Sheets that contain tungsten: calculated electron affinity, band gap and ionisation energy

For 10 sheets that contain tungsten, we calculated the electron affinity, band gap and ionisation energy with HSE06@PBE, using GPAW, and the results are collected in the table below. The crystal structures used here had been relaxed beforehand with a different method, PBE+D3(BJ).

```
crystal,form,electron affinity (eV),band gap (eV),ionisation energy (eV)
WMoO4,single layer,4.97,1.9,6.91
WMo2Se2S4,single layer,3.45,2.3,5.75
W2MoS6,single layer,3.52,2.4,5.96
WMoSe4,5 layers,3.65,1.3,4.99
ZnWO4,2 layers,3.67,5.2,8.91
W2MoSe2S4,single layer,3.37,2.3,5.70
WMoTe4,single layer,3.21,1.6,4.86
WSe2,2 layers,3.37,1.8,5.12
WS2,"turned 180°, S over W",3.59,1.9,5.48
Au2WS4,2 layers,3.93,1.5,5.48
```

The band gap and the ionisation energy largely move together, so a larger band gap mostly comes with a higher ionisation energy. Compare WMo2Se2S4 with WMoO4. The band gap is larger for WMo2Se2S4 (2.3 eV against 1.9 eV), but the ionisation energy of WMo2Se2S4 is lower (5.75 eV against 6.91 eV). The largest band gap in the table belongs to ZnWO4 (5.2 eV), and the smallest belongs to WMoSe4 (1.3 eV).